The table below covers 12 crystals of space group Ima2 that contain oxygen. The minimum direct gaps in it were calculated with HSE06@PBE, using GPAW 26.7.0. We took the structures as relaxed with PBEsol and then ran the calculations on them. The mean atomic mass is set by the formula alone, and the calculations don't enter into it.

| crystal | mean atomic mass (u) | minimum direct gap (eV) |
|---|---|---|
| Ba2In2O5 | 64.9 | 2.3 |
| Sr2In2O5 | 53.9 | 2.3 |
| NbAgSO2 | 53.0 | 2.4 |
| Ca2In2O5 | 43.3 | 2.4 |
| GaBSeO2 | 38.3 | 2.6 |
| SnSiO4 | 35.1 | 4.3 |
| GeO2 | 34.9 | 5.7 |
| ZrSiO4 | 30.6 | 6.2 |
| MgZnO2 | 30.4 | 3.6 |
| GaBSO2 | 28.9 | 3.4 |
| SiO2 | 20.0 | 7.7 |
| CO2 | 14.7 | 9.6 |

Take the 3 crystals that contain indium. Their mean minimum direct gap is 2.3 eV. For the remaining crystals it's 5.1 eV. A crystal with a larger minimum direct gap here usually has a lower mean atomic mass, though it isn't a strict rule. Not every crystal fits, though. GeO2 has a minimum direct gap of 5.7 eV against 3.4 eV for GaBSO2, but its mean atomic mass, at 34.9 u, is higher than the 28.9 u of GaBSO2.